The table below lists the formation energy and minimum optical phonon frequency of 16 crystals that contain sulfur, calculated with r2SCAN+D3(BJ)-ATM in the unnamed code.

| crystal | structure | formation energy (eV/atom) | min. optical phonon at Γ (cm⁻¹) |
|---|---|---|---|
| GeSeS | P3m1 | -0.237 | 149.5 |
| NbReMoS6 | Cm | -1.070 | 118.2 |
| VCu3S4 | P-43m | -0.754 | 92.9 |
| AlGaCu2S4 | I-42m | -0.885 | 92.6 |
| TaCu3S4 | P-43m | -0.757 | 85.4 |
| LiNbS3 | R3c | -1.177 | 82.9 |
| HfS2 | P2_1/c | -1.807 | 75.9 |
| GaInS2 | R3m | -0.757 | 59.4 |
| LiTaS3 | R3c | -1.224 | 55.2 |
| Zn4SeS3 | P3m1 | -0.972 | 49.7 |
| Ta2S5 | C2/c | -1.003 | 47.5 |
| Cd4SeS3 | P3m1 | -0.819 | 29.3 |
| WMoS4 | P-6m2 | -1.030 | 26.5 |
| TaMoS4 | P-6m2 | -1.153 | 23.9 |
| WMoSe2S2 | P-6m2 | -0.862 | 23.4 |
| WSeS | Pm | -0.804 | 21.4 |

Among these crystals, GeSeS has the highest minimum optical phonon frequency, at 149.5 cm⁻¹, and WSeS the lowest, at 21.4 cm⁻¹. No clear trend connects the minimum optical phonon frequency with the formation energy among these crystals.